# Table of volume per atom, band gap and effective electron mass for crystals of space group Pmma

All values in the table were calculated with r2SCAN in VASP 6.6.1 and give the volume per atom, band gap and effective electron mass of 12 crystals of space group Pmma.

| crystal | volume per atom (Å³) | band gap (eV) | electron mass (mₑ) |
|---|---|---|---|
| ZrSiO4 | 23.029 | 4.64 | 0.954 |
| HfSnO4 | 20.253 | 3.53 | 0.760 |
| HfSiO4 | 22.591 | 4.81 | 0.744 |
| AlHgNO | 15.879 | 2.28 | 0.581 |
| SnSiO4 | 22.095 | 3.06 | 0.547 |
| SiGeO4 | 18.742 | 4.80 | 0.530 |
| LaTiNO2 | 12.313 | 1.14 | 0.502 |
| YHfNO2 | 13.476 | 1.30 | 0.480 |
| LuZrNO2 | 13.834 | 1.44 | 0.403 |
| SrCaSn2O6 | 12.981 | 2.74 | 0.359 |
| AgHgSI | 29.872 | 1.58 | 0.266 |
| ZnCdSnO4 | 12.921 | 1.06 | 0.202 |

Crystals with a larger effective electron mass tend to have a larger band gap. One exception is LaTiNO2, whose effective electron mass (0.502 mₑ) is larger than that of SrCaSn2O6 (0.359 mₑ) while its band gap (1.14 eV) is smaller than that of SrCaSn2O6 (2.74 eV). The same holds for ZrSiO4 and HfSiO4: although the effective electron mass of ZrSiO4 (0.954 mₑ) is larger than that of HfSiO4 (0.744 mₑ), the band gap of ZrSiO4 (4.64 eV) is smaller than that of HfSiO4 (4.81 eV). The mean band gap is 4.33 eV for the 4 crystals that contain silicon and 1.88 eV for the others. The band gap ranges from 1.06 eV for ZnCdSnO4 to 4.81 eV for HfSiO4.